For each of 8 films that contain oxygen, the table gives the electron affinity, ionisation energy and minimum direct gap as calculated with LDA in SIESTA. The geometries come from a prior relaxation carried out with PBEsol.

| crystal | crystal structure | film | electron affinity (eV) | ionisation energy (eV) | minimum direct gap (eV) |
|---|---|---|---|---|---|
| SiGeO4(010) | Cmmm | 9.2 Å | 5.9 | 7.8 | 1.94 |
| LiNbO3(11-20) | R3c | 10.3 Å | 4.2 | 7.2 | 3.00 |
| MgSiO3(001) | C2/m | 5.5 Å | 3.9 | 6.7 | 2.76 |
| Na2SO4(010) | Fddd | 4.9 Å | 1.9 | 6.5 | 4.65 |
| MgAlGaO4(11-20) | R3m | 7.9 Å | 3.6 | 6.0 | 2.46 |
| MgGeO3(0001) | R-3 | 13.8 Å | 2.2 | 6.0 | 3.87 |
| ScZnGaO4(11-20) | R3m | 4.9 Å | 3.4 | 5.9 | 2.59 |
| AuBiO3(010) | Ama2 | 6.6 Å | 4.7 | 5.8 | 1.44 |

Of the crystals in the table, Na2SO4(010) has the largest minimum direct gap, at 4.65 eV, and AuBiO3(010) has the smallest minimum direct gap, at 1.44 eV. Crystals with a larger electron affinity mostly have a smaller minimum direct gap. LiNbO3(11-20) does not follow this: its electron affinity is larger than that of MgAlGaO4(11-20) (4.2 eV against 3.6 eV), yet its minimum direct gap is larger (3.00 eV against 2.46 eV).